Calculated outward shift of the neighbours, defect formation energy and maximum shift of a host atom of point defects in crystals that contain tellurium

The table gives calculated values for 7 point defects in crystals that contain tellurium. It shows the outward shift of the neighbours, defect formation energy and maximum shift of a host atom. We used r2SCAN+D3(BJ) in VASP 6.6.1 for all of them.

\begin{tabular}{lrrrrr}
\hline
crystal & crystal structure & defect & mean outward shift of neighbours (Å) & defect formation energy (eV) & max. shift of a host atom (Å) \\
\hline
TiSnTe2Se2 & Pm & Sn-on-Ti antisite, cell of 24 atoms & 0.138 & 2.337 & 0.21 \\
Sn2TeS3 & P3m1 & Te-on-Sn antisite (next to 3 S and 3 Te), cell of 24 atoms & 0.075 & 1.157 & 0.08 \\
PtTeSe & P-3m1 & Te-on-Se antisite, cell of 24 atoms & 0.044 & -0.073 & 0.13 \\
Hf2TeSe2S & P3m1 & Se-on-S antisite, cell of 24 atoms & 0.037 & 0.375 & 0.05 \\
Ga4Te3Se & P3m1 & Ga-on-Te antisite (site 2 of 3), cell of 32 atoms & 0.028 & 2.258 & 0.07 \\
TaMoTeS3 & P3m1 & Te vacancy, cell of 23 atoms & -0.055 & 2.203 & 0.07 \\
Bi2Sb2Te5Se & R3m & Se-on-Bi antisite (site 2 of 2), cell of 30 atoms & -0.088 & 1.682 & 0.27 \\
\hline
\end{tabular}

The maximum shift of a host atom does not tell us much about the defect formation energy in this table. There is no clear pattern.

The defect energies are for neutral defects. Atoms are exchanged with the pure elements.